**Density of states near the Fermi level, Fermi velocity and lattice parameter a of crystals of the Cu3Au type**

The following table gives calculated values for the density of states near the Fermi level, Fermi velocity and lattice parameter a of 8 crystals of the Cu3Au type. All values come from SCAN calculations performed in VASP.

```
crystal  DOS within 0.2 eV of the Fermi level (states/eV per atom)  mean Fermi velocity (×10⁵ m/s)  a (Å)
FePd3                                                        0.589                           3.768  3.843
FeNi3                                                        0.575                           3.982  3.498
FePt3                                                        0.807                           4.171  3.843
ScPt3                                                        0.599                           4.293  3.932
YPt3                                                         0.658                           4.384  4.054
Li3As                                                        0.449                           4.648  3.941
ZrIr3                                                        0.615                           5.444  3.912
MgGa3                                                        0.321                          13.686  4.110
```

At the upper end of the range of lattice parameters a stands MgGa3 with 4.110 Å, and at the lower end FeNi3 with 3.498 Å. As a rule, those crystals whose Fermi velocity is higher also have a lattice parameter a that is larger. An exception is ZrIr3 compared with YPt3. Its Fermi velocity is higher: 5.444 ×10⁵ m/s versus 4.384 ×10⁵ m/s. Its lattice parameter a is smaller: 3.912 Å versus 4.054 Å. Averaged over the 3 crystals that contain iron, the lattice parameter a is 3.728 Å. For the remaining crystals the average is 3.990 Å.